Calculated elastic constant C11, maximum zone-centre phonon frequency without LO shift and electron mean free path at 300 K of crystals that contain tantalum

In the table that follows, each of 14 crystals that contain tantalum is listed with its elastic constant C11, maximum zone-centre phonon frequency without LO shift and electron mean free path at 300 K, as calculated in the unnamed plane-wave code with PBEsol.

```
crystal   structure  C11 (GPa)  max. phonon at Γ, no LO shift (cm⁻¹)  electron mean free path at 300 K (nm)
Ta3Mo2         R-3m     347.87                                   236                                   10.8
Ta3Ir         Pm-3n     524.26                                   274                                    8.9
ZrTaGe2      P4/mmm     218.53                                   290                                    3.2
MgTaPt2      P4/mmm     349.08                                   293                                   17.2
TiTaCo6       P-6m2     422.71                                   308                                    5.4
TiTaAlMo       P4mm     276.84                                   313                                    7.7
Ta2Al3Rh   P6_3/mmc     322.95                                   535                                    4.0
Ta2Al3Ir   P6_3/mmc     335.52                                   545                                    3.9
TaMoN           R3m     410.18                                   630                                    3.0
TaNbC2       P4/nmm     610.86                                   637                                    4.2
HfTaC2        P-3m1     505.10                                   644                                    4.2
TaAlMoC       P-6m2     361.08                                   671                                    7.9
ZrTaC2         R-3m     550.87                                   696                                    7.0
TaAlC2         R-3m     542.33                                   745                                    9.7
```

The electron mean free path at 300 K ranges from 3.0 nm for TaMoN up to 17.2 nm for MgTaPt2. No clear connection between the elastic constant C11 and the electron mean free path at 300 K can be read from these values. Compare Ta3Mo2 and MgTaPt2. Their elastic constant C11 is almost equal (347.87 GPa and 349.08 GPa), while the electron mean free path at 300 K is 10.8 nm for the first and 17.2 nm for the second.